The surface energy and mean nearest-neighbour distance below were calculated for 13 films that contain magnesium with PET-OMat-S+D3(BJ), using UPET.

| crystal | crystal structure | film | surface energy (J/m²) | mean nearest-neighbour distance (Å) |
|---|---|---|---|---|
| Mg5ZnO6(100) | C2/m | 9.0 Å | 2.6 | 2.05 |
| MgZn4Se4S(11-20) | R3m | 8.0 Å | 0.6 | 2.39 |
| MgSiO3(100) | C2/m | 15.5 Å | 1.3 | 1.78 |
| CaMgSi(010) | Pnma | 4.4 Å | 1.1 | 2.71 |
| Mg2Zn4Te3S3(010) | Cm | 18.5 Å | 0.3 | 2.42 |
| MgSn2O3(010) | P2_1/m | 8.0 Å | 0.9 | 2.08 |
| MgO(001) | rock salt | 10.5 Å | 1.4 | 2.10 |
| LiMgN(101) | P4_2/mmc | 8.6 Å | 1.2 | 2.07 |
| MgSe(11-20) | wurtzite | 4.2 Å | 0.5 | 2.52 |
| MgSiN2(010) | Pna2_1 | 16.2 Å | 2.4 | 1.80 |
| MgZn3O4(11-20) | P3m1 | 8.1 Å | 1.3 | 1.94 |
| MgSb2O6(100) | P4_2/mnm | 4.7 Å | 1.5 | 1.95 |
| Mg4TeSe3(010) | Cm | 10.8 Å | 0.5 | 2.56 |

The largest mean nearest-neighbour distance belongs to CaMgSi(010) at 2.71 Å, the smallest mean nearest-neighbour distance to MgSiO3(100) at 1.78 Å. On the whole, the mean nearest-neighbour distance is smaller where the surface energy is higher. Compare Mg5ZnO6(100) and MgSiO3(100): the surface energy of Mg5ZnO6(100) is higher (2.6 J/m² against 1.3 J/m²), but its mean nearest-neighbour distance is larger (2.05 Å against 1.78 Å).